### A table of crystals of two elements and their volumes per atom

Below are calculated volumes per atom for 11 crystals of two elements. The calculations used AM05 and ran in VASP. Unlike the other values, the mean atomic mass is fixed by the formula alone.

```
crystal	structure	volume per atom (Å³)	mean atomic mass (u)
KI	rock salt	45.8	83.0
BaS	rock salt	32.7	84.7
PbSe	rock salt	28.7	143.1
PbS	Cmcm	25.8	119.6
ScGa3	Cu3Au type	16.5	63.5
AlRu	CsCl type	13.1	64.0
Cu3Au	Cu3Au type	12.8	96.9
Cu2O	Pn-3m	12.7	47.7
ZnCu	P4/mmm	12.3	64.5
BAs	CsCl type	12.0	42.9
TiO	WC type	9.4	31.9
```

As a rule, the mean atomic mass goes up with the volume per atom. It is a tendency, not a law. Not every crystal fits. KI has a larger volume per atom than PbS, 45.8 Å³ against 25.8 Å³. Yet its mean atomic mass is lower, 83.0 u against 119.6 u. ScGa3 breaks the pattern too when set beside Cu3Au. It has the larger volume per atom of the two, 16.5 Å³ against 12.8 Å³. Its mean atomic mass of 63.5 u is still lower than the 96.9 u found for Cu3Au. At the top for volume per atom stands KI, with 45.8 Å³. At the bottom stands TiO, with 9.4 Å³.